The following table gives the maximum atomic spin moment and gap between filled and empty levels for 10 point defects in crystals that contain oxygen. Every entry is the result of an MS-B86bl calculation performed with VASP 6.6.1. Before these calculations, I relaxed the structures with a different method, r2SCAN.

| crystal | crystal structure | defect | max. spin moment of an atom (μB) | gap between filled and empty levels (eV) |
|---|---|---|---|---|
| TaInO4 | P2/c | Re-doped, cell of 24 atoms | 1.526 | 0.493 |
| Si2N2O | Cmc2_1 | Rh-doped, cell of 30 atoms | 0.535 | 0.966 |
| SrWO4 | I4_1/a | Sc-doped, cell of 24 atoms | 0.535 | 0.000 |
| GeNi2O4 | spinel | Cl-doped, cell of 56 atoms | 1.653 | 0.000 |
| Sr4SnO6 | R-3c | Sb-doped, cell of 44 atoms | 0.225 | 0.047 |
| Ca2SnO4 | Pbam | Au-doped, cell of 28 atoms | 0.321 | 0.479 |
| SiO2 | I-42d | Bi-doped, cell of 48 atoms | 0.171 | 0.757 |
| Mg2GeO4 | spinel | B-doped, cell of 56 atoms | 0.183 | 0.000 |
| LiNbO3 | R3c | 12.5% Si | 0.402 | 0.044 |
| ScVO4 | I4_1/a | Cd-doped, cell of 24 atoms | 0.614 | 1.452 |

I have looked for a pattern linking gap between filled and empty levels and maximum atomic spin moment in these data and found none that is clear.